Calculated density, formation energy, volume per atom and band gap of crystals of space group Pmm2 that contain phosphorus

Listed in the table are the density, formation energy, volume per atom and band gap of 7 crystals of space group Pmm2 that contain phosphorus, computed with r2SCAN using the VASP code.

```
crystal	density (g/cm³)	formation energy (eV/atom)	volume per atom (Å³)	band gap (eV)
TaVMo2P4	7.84	-0.812	14.498	0.0
Ga4As3P	5.02	-0.470	22.103	1.2
Al4As3P	3.39	-0.657	22.242	1.7
CoPtAsP	10.17	-0.232	14.698	0.0
Ga2SbP	5.00	-0.304	24.283	0.5
In4As3P	5.35	-0.385	27.757	0.3
Nb2AsP	7.16	-0.915	16.923	0.0
```

The series Al4As3P 1.7 eV, Ga4As3P 1.2 eV, In4As3P 0.3 eV shows a group trend: as the element that changes moves down its group, the band gap drops step by step. If you sort the table by band gap, you will find that a larger band gap generally means a lower density. One exception is worth pointing out: Ga4As3P has a larger band gap than Ga2SbP (1.2 eV against 0.5 eV), but its density is higher, 5.02 g/cm³ compared with 5.00 g/cm³.